The following table holds results for 7 point defects in crystals that contain hafnium, namely their change in volume per atom, substitution energy and distance to the site's neighbours. These were computed with SevenNet-l3i5 in SevenNet.

| crystal | crystal structure | defect | change in volume (%) | substitution energy (eV) | mean distance to neighbours (Å) |
|---|---|---|---|---|---|
| HfGeSn2N4 | Cm | Sb-doped, cell of 32 atoms | 2.777 | 1.8 | 2.16 |
| HfTi2NbN4 | P3m1 | Mo-doped, cell of 32 atoms | 0.291 | 2.9 | 2.18 |
| Hf2TiCN2 | P-3m1 | Zr-doped, cell of 24 atoms | 2.074 | 0.0 | 2.25 |
| Hf2InC | P6_3/mmc | O-doped, cell of 32 atoms | −0.748 | −2.1 | 2.30 |
| Zr2HfN3 | P-3m1 | O-doped, cell of 36 atoms | −0.157 | −1.8 | 2.32 |
| Hf2TaNbN4 | P-6m2 | Sn-doped, cell of 32 atoms | 1.280 | 5.7 | 2.41 |
| HfSi2 | Fddd | Ta-doped, cell of 36 atoms | −0.918 | 0.1 | 2.92 |

At 2.777 %, the change in volume per atom of Sb-doped HfGeSn2N4 is the largest in this set, while Ta-doped HfSi2 has the smallest change in volume per atom, −0.918 %. In this table, a larger distance to the site's neighbours mostly goes along with a smaller change in volume per atom. One exception is Sn-doped Hf2TaNbN4 compared with O-doped Hf2InC: its distance to the site's neighbours is larger, 2.41 Å against 2.30 Å, but its change in volume per atom of 1.280 % is larger than the −0.748 % of O-doped Hf2InC. All defects considered here are neutral. Their energies refer to atoms exchanged with the pure elements.